# Calculated density of states near the Fermi level, surface energy, work function and maximum atomic spin moment for films with (11-20) faces

The table covers 6 films with (11-20) faces. For each one it lists the density of states near the Fermi level, surface energy, work function and maximum atomic spin moment, as calculated in Quantum ESPRESSO with PBEsol.

\begin{tabular}{lrrrrrr}
\hline
crystal & crystal structure & film & DOS within 0.2 eV of the Fermi level (states/eV per atom) & surface energy (J/m²) & work function (eV) & max. spin moment of an atom (μB) \\
\hline
CdCoTe2(11-20) & R3m & 6.4 Å & 1.01 & 0.28 & 4.952 & 1.970 \\
MnSb(11-20) & NiAs type & 8.0 Å & 0.65 & 1.14 & 4.379 & 3.406 \\
CoNiPt(11-20) & P3m1 & 5.2 Å & 1.25 & 2.40 & 4.852 & 2.049 \\
CrB2(11-20) & P6/mmm & 7.4 Å & 0.60 & 2.81 & 5.611 & 0.599 \\
VC(11-20) & WC type & 8.4 Å & 0.60 & 2.84 & 3.912 & 0.284 \\
CoRu(11-20) & R-3m & 7.7 Å & 1.45 & 2.98 & 4.546 & 1.597 \\
\hline
\end{tabular}

A higher surface energy usually goes with a smaller maximum atomic spin moment in this table. This is a tendency, and it has exceptions. MnSb(11-20) and CdCoTe2(11-20) run against this: MnSb(11-20) has the higher surface energy (1.14 J/m² against 0.28 J/m²), yet its maximum atomic spin moment is larger (3.406 μB against 1.970 μB).